For 8 crystals that contain indium, volume per atom and density were calculated with UPET 0.3.1 at the PET-OMAD-S level, and the results are collected below. Unlike the other columns, the mean atomic mass comes from the formula and not from the calculations.

| crystal | structure | volume per atom (Å³) | mean atomic mass (u) | density (g/cm³) |
|---|---|---|---|---|
| Al3Ga2InN6 | P3m1 | 11.570 | 34.94 | 5.0 |
| YGaInN3 | Imm2 | 12.191 | 52.58 | 7.2 |
| In2O3 | C2/c | 17.351 | 55.53 | 5.3 |
| Y9ScIn2N12 | C2/m | 13.716 | 51.78 | 6.3 |
| In2CO | P-6m2 | 15.373 | 64.41 | 7.0 |
| LiInSe | P4/mmm | 24.403 | 66.91 | 4.6 |
| AlIn3As4 | Amm2 | 26.835 | 83.89 | 5.2 |
| Al5InPN5 | P3m1 | 12.527 | 29.23 | 3.9 |

Crystals with a larger volume per atom mostly have a higher mean atomic mass as well, though not in every case. Against this trend, In2O3 has a larger volume per atom than In2CO (17.351 Å³ and 15.373 Å³), but its mean atomic mass of 55.53 u is lower than the 64.41 u of In2CO. The largest volume per atom in the table belongs to AlIn3As4, at 26.835 Å³, and the smallest to Al3Ga2InN6, at 11.570 Å³.